### Computed Young's modulus, Poisson's ratio and mean nearest-neighbour distance of crystals of space group Amm2 that contain oxygen

For 14 crystals of space group Amm2 that contain oxygen, the Young's modulus, Poisson's ratio and mean nearest-neighbour distance given here were computed at the MACE-MPA-0+D3(BJ) level using MACE.

| crystal | Young's modulus (GPa) | Poisson's ratio | mean nearest-neighbour distance (Å) |
|---|---|---|---|
| ZnSiO3 | 117 | 0.3119 | 1.71 |
| MgSiAs2O8 | 97 | 0.2692 | 1.74 |
| Mg2ZnCdO4 | 69 | 0.3857 | 1.99 |
| Zn3CdO4 | 67 | 0.3974 | 2.00 |
| CaZn3O4 | 64 | 0.4045 | 2.01 |
| AlIn3O4 | 67 | 0.3731 | 2.02 |
| Sc4ZrHfO10 | 174 | 0.3214 | 2.05 |
| KScHf2O6 | 177 | 0.2906 | 2.09 |
| RbScHf2O6 | 181 | 0.2819 | 2.10 |
| Ba3HfTi2O9 | 209 | 0.2324 | 2.11 |
| Ba3Ti2SnO9 | 197 | 0.2289 | 2.11 |
| CsScHf2O6 | 160 | 0.3035 | 2.11 |
| ZnSn3O4 | 43 | 0.3192 | 2.11 |
| Ba2TiPbO6 | 137 | 0.2606 | 2.14 |

Taken as a whole, the entries with a higher Young's modulus show a lower Poisson's ratio in most cases. The trend does not hold for Sc4ZrHfO10 and MgSiAs2O8. Although the Young's modulus of Sc4ZrHfO10 is higher (174 GPa compared with 97 GPa), its Poisson's ratio of 0.3214 is higher than the 0.2692 of MgSiAs2O8. A second departure is seen for Mg2ZnCdO4 relative to ZnSn3O4: the Young's modulus of Mg2ZnCdO4 is higher, 69 GPa versus 43 GPa, whereas its Poisson's ratio is higher, 0.3857 versus 0.3192. Of the crystals in the table, 3 contain barium. Their mean Poisson's ratio is 0.2406, while that of the rest is 0.3326.